Defect formation energy, outward shift of the neighbours and maximum shift of a host atom for a set of point defects in crystals that contain nitrogen

Below are defect formation energy, outward shift of the neighbours and maximum shift of a host atom of 10 point defects in crystals that contain nitrogen, calculated with PET-OMat-S+D3(BJ) using UPET.

```
crystal      crystal structure                                             defect  defect formation energy (eV)  mean outward shift of neighbours (Å)  max. shift of a host atom (Å)
Al3Ga2InN6                  Cm         Al vacancy (site 2 of 3), cell of 35 atoms                           9.5                                  0.21                          0.316
GaInN2                      Cm         Ga vacancy (site 2 of 3), cell of 35 atoms                           7.3                                  0.25                          0.302
GaIn3N4                   P3m1         In vacancy (site 1 of 3), cell of 31 atoms                           6.2                                  0.16                          0.191
Al2Ga3In3N8                 Cm         In vacancy (site 3 of 3), cell of 31 atoms                           5.8                                  0.08                          0.144
AlGa5N6                     Cm          N vacancy (site 6 of 6), cell of 23 atoms                           3.1                                 -0.06                          0.079
Ge3N4                     P31c          N vacancy (site 3 of 4), cell of 27 atoms                           2.7                                 -0.08                          0.172
Si2GeN4                     Pm  Ge-on-Si antisite (site 3 of 4), cell of 28 atoms                           2.4                                  0.08                          0.085
Si3Ge3N8                  R-3m  Ge-on-Si antisite (4-fold site), cell of 28 atoms                           2.0                                  0.07                          0.081
In5As2P2N                  R3m  In-on-As antisite (site 2 of 2), cell of 30 atoms                           1.8                                  0.13                          0.321
Ga5In3N8                  P3m1  In-on-Ga antisite (site 5 of 5), cell of 48 atoms                           1.0                                  0.16                          0.166
```

Maximum shift of a host atom ranges from 0.079 Å for the N vacancy in AlGa5N6 up to 0.321 Å for the In-on-As antisite in In5As2P2N. On the whole, outward shift of the neighbours follows maximum shift of a host atom: where the maximum shift of a host atom is larger, the outward shift of the neighbours tends to be larger. Compare the N vacancy in Ge3N4 with the Ge-on-Si antisite in Si2GeN4. The N vacancy in Ge3N4 has the larger maximum shift of a host atom, 0.172 Å against 0.085 Å, and still its outward shift of the neighbours of -0.08 Å is smaller than the 0.08 Å of the Ge-on-Si antisite in Si2GeN4.